The table lists band gaps for 10 crystals that contain lead, calculated with PBE in VASP. Mean atomic masses are taken from the formulas, not from the calculations.

| crystal | band gap (eV) | mean atomic mass (u) |
|---|---|---|
| Ta3PbO (P4/mmm) | 0.0 | 153.21 |
| PbI3 (Cu3Au type) | 0.0 | 146.98 |
| CsPbI2Br (P4/mmm) | 1.4 | 134.76 |
| PbS (Pm) | 0.9 | 119.63 |
| KGe3Pb (P6_3/mmc) | 0.0 | 92.84 |
| Sn2PbS3 (I4/mmm) | 0.2 | 90.13 |
| PbF2 (CdI2 type) | 3.0 | 81.73 |
| ZrPb2O4 (Cmce) | 2.2 | 81.37 |
| PbO2 (Cmce) | 0.0 | 79.73 |
| K4CuPb (P6/mmm) | 0.0 | 71.19 |

In this table, band gap does not follow mean atomic mass in any clear way.

Band gaps from PBE are usually underestimated relative to measurement.